### Computed band gaps of crystals of space group P-3m1 that contain sulfur

Below you will find band gaps of 9 crystals of space group P-3m1 that contain sulfur. The numbers come from LAK calculations run in VASP 6.6.1. The crystal structures had been relaxed beforehand with PBE+D3(BJ). Unlike the other columns, mean atomic mass follows from the chemical formula alone.

```
crystal	band gap (eV)	mean atomic mass (u)
ReTeS	0.000	115
SnTeS	0.000	93
VMoS4	0.000	46
LiMo3S6	0.000	49
MoTeS	0.204	85
Pt2SnS6	0.790	78
WTeS	0.422	114
ZrPtSe2S2	0.180	85
ZrTiS4	0.478	45
```

Taking the 3 crystals that contain molybdenum as one group, their mean band gap is 0.068 eV, while the rest of the table averages 0.312 eV. We could not find any clear link between band gap and mean atomic mass in these results.